Calculated outward shift of the neighbours and maximum shift of a host atom of point defects in crystals that contain arsenic

Calculated with PBEsol in Quantum ESPRESSO, the outward shift of the neighbours and maximum shift of a host atom of 12 point defects in crystals that contain arsenic are collected in the table below.

\begin{tabular}{lrrrr}
\hline
crystal & crystal structure & defect & mean outward shift of neighbours (Å) & max. shift of a host atom (Å) \\
\hline
In2AsP & P3m1 & P vacancy, cell of 35 atoms & -0.25 & 0.75 \\
In8As5P3 & Pm & As vacancy (site 2 of 5), cell of 31 atoms & -0.19 & 0.61 \\
Al6AsP5 & P-4m2 & P-on-As antisite, cell of 48 atoms & -0.06 & 0.06 \\
AlB5As6 & Pm & B vacancy (site 4 of 5), cell of 23 atoms & -0.04 & 0.12 \\
Al2GaIn3As6 & P3m1 & Ga-on-As antisite (site 2 of 6), cell of 36 atoms & -0.01 & 0.19 \\
SnAs & rock salt & Sn-on-As antisite, cell of 32 atoms & 0.08 & 0.08 \\
Ga2AsN & P3m1 & Ga vacancy (4-fold site), cell of 35 atoms & 0.10 & 0.45 \\
Ga5SbAs2P2 & R3m & Sb-on-As antisite (site 1 of 2), cell of 30 atoms & 0.13 & 0.17 \\
Al8SbAs7 & Pm & Sb-on-As antisite (site 6 of 7), cell of 32 atoms & 0.14 & 0.15 \\
AlInAsP & R3m & In-on-P antisite, cell of 28 atoms & 0.18 & 0.33 \\
GaInAsN & R3m & In-on-Ga antisite, cell of 28 atoms & 0.30 & 0.31 \\
B3AsP2 & Pmm2 & As-on-B antisite (site 3 of 4), cell of 24 atoms & 0.32 & 0.41 \\
\hline
\end{tabular}

Among these crystals, the As-on-B antisite in B3AsP2 has the largest outward shift of the neighbours, at 0.32 Å, while the P vacancy in In2AsP has the smallest, at −0.25 Å. No clear link between the outward shift of the neighbours and the maximum shift of a host atom appears among these crystals.